The following data cover 8 crystals of three elements. Their elastic constant C11, Young's modulus and Fermi velocity were calculated with r2SCAN, using GPAW 26.7.0.

\begin{tabular}{lrrr}
\hline
crystal & C11 (GPa) & Young's modulus (GPa) & mean Fermi velocity (×10⁵ m/s) \\
\hline
MnCo2Si (Heusler) & 352.56 & 325.68 & 5.67 \\
LiCrRu2 (Heusler) & 328.22 & 220.69 & 3.71 \\
ZrAlCu2 (Heusler) & 189.41 & 142.87 & 7.59 \\
LiNi2Ge (Heusler) & 162.51 & 121.41 & 4.83 \\
LiPd2Ge (Heusler) & 144.09 & 83.78 & 7.69 \\
LiGa2Ni (Heusler) & 143.96 & 143.35 & 10.41 \\
LiPd2Sb (Heusler) & 129.15 & 83.78 & 8.58 \\
Li2AlPt (F-43m) & 117.26 & 106.31 & 9.07 \\
\hline
\end{tabular}

- On the whole, a higher elastic constant C11 goes with a lower Fermi velocity.
- One departure from the tendency involves MnCo2Si and LiCrRu2. Although MnCo2Si has the higher elastic constant C11 of the two, at 352.56 GPa against 328.22 GPa, its Fermi velocity of 5.67 ×10⁵ m/s is higher than the 3.71 ×10⁵ m/s of LiCrRu2.
- The elastic constant C11 of LiPd2Ge, 144.09 GPa, is close to that of LiGa2Ni, 143.96 GPa. Their Fermi velocities, however, are 7.69 ×10⁵ m/s and 10.41 ×10⁵ m/s.